**Crystals that contain cobalt: magnetocrystalline anisotropy per volume and volume per atom**

This table lists magnetocrystalline anisotropy per volume and volume per atom for 15 crystals that contain cobalt, all calculated with r2SCAN in the unnamed plane-wave code.

\begin{tabular}{lrrr}
\hline
crystal & structure & magnetic anisotropy per volume, positive for an easy axis (MJ/m³) & volume per atom (Å³) \\
\hline
CoPt2 & I4/mmm & -2.638 & 14.02 \\
CaCoNiGe2 & I-4m2 & -0.472 & 16.32 \\
CaCoNiSn2 & I-4m2 & -0.331 & 20.42 \\
ZnFe2Co4Si & P4/mmm & -0.196 & 11.03 \\
CoPt7 & Fm-3m & 0.000 & 14.95 \\
FeCo2Si & Heusler & 0.000 & 10.98 \\
ZnFeCo2 & Heusler & 0.000 & 11.38 \\
MnCoRhGe & F-43m & 0.000 & 12.80 \\
Sc2InCo & P4/mmm & 0.046 & 19.08 \\
Mn4Co3Ni & P4/mmm & 0.086 & 11.71 \\
Sc2AlCo & P4/mmm & 0.091 & 17.66 \\
Sc2GaCo & P4/mmm & 0.099 & 17.26 \\
ZnFe2Co4Si & P4/nmm & 0.149 & 11.06 \\
Mn4Co3Pd & P4/mmm & 0.405 & 12.40 \\
Mn4Co3Pt & P4/mmm & 4.012 & 12.38 \\
\hline
\end{tabular}

Sorting by magnetocrystalline anisotropy per volume doesn't put volume per atom in any recognisable order here. Here's a clean series where only one element changes down the group: Mn4Co3Ni 0.086 MJ/m³, Mn4Co3Pd 0.405 MJ/m³, Mn4Co3Pt 4.012 MJ/m³. Magnetocrystalline anisotropy per volume climbs at each step.